The values below are densities of 17 crystals that contain ruthenium, computed with r2SCAN+rVV10 as implemented in the unnamed plane-wave code. Values of mean atomic mass follow from each formula and are not outputs of the calculations.

| crystal | mean atomic mass (u) | density (g/cm³) |
|---|---|---|
| Al5Ru (I4/mcm) | 39.33 | 4.0 |
| V2RuWO10 (Pmn2_1) | 39.06 | 4.2 |
| Co2NiRuSi8 (Pmmm) | 41.86 | 5.3 |
| Co2PtRuSi8 (Pmmm) | 53.22 | 6.4 |
| RuO2 (rutile) | 44.36 | 7.1 |
| Al3NiRu2 (Pmmm) | 56.96 | 7.4 |
| RuSi (P2_13) | 64.58 | 8.3 |
| Ru2SiGe (P2_1) | 75.71 | 9.3 |
| RuGe (Pnma) | 86.85 | 9.9 |
| TiTaNbRu3 (P4mm) | 104.16 | 11.4 |
| ZrTaNbRu3 (P4mm) | 111.38 | 11.4 |
| ZnPdRuPb (P4mm) | 120.02 | 12.4 |
| Pt2Ru2SiGe (R3m) | 115.50 | 12.5 |
| HfTaNbRu3 (P4mm) | 125.93 | 13.1 |
| Ta2CrRuN2 (P4mm) | 90.50 | 13.2 |
| TaRuN (P4/nmm) | 98.68 | 13.8 |
| PtRu5 (P-6m2) | 116.74 | 14.2 |

In this table, mean atomic mass and density tend to rise together. ZnPdRuPb has a higher mean atomic mass than TaRuN (120.02 u against 98.68 u), yet its density is lower: 12.4 g/cm³ against 13.8 g/cm³. The atoms of ZnPdRuPb take up more room than those of TaRuN, with 16.12 Å³ against 11.86 Å³ per atom. That is why it is less dense despite its heavier atoms, since density is mean atomic mass over volume per atom. Another counterexample is found in ZrTaNbRu3 and Ta2CrRuN2. With 111.38 u, ZrTaNbRu3 has a higher mean atomic mass than Ta2CrRuN2 with 90.50 u, while its density (11.4 g/cm³) is lower than that of Ta2CrRuN2 (13.2 g/cm³). The lower density of ZrTaNbRu3 compared with Ta2CrRuN2 comes from its volume per atom, 16.16 Å³ against 11.38 Å³. Its atoms are heavier, but in the ratio of mean atomic mass to volume per atom the volume difference dominates. A mean density of 12.6 g/cm³ holds for the 5 crystals that contain tantalum, and a mean of 8.4 g/cm³ for all others.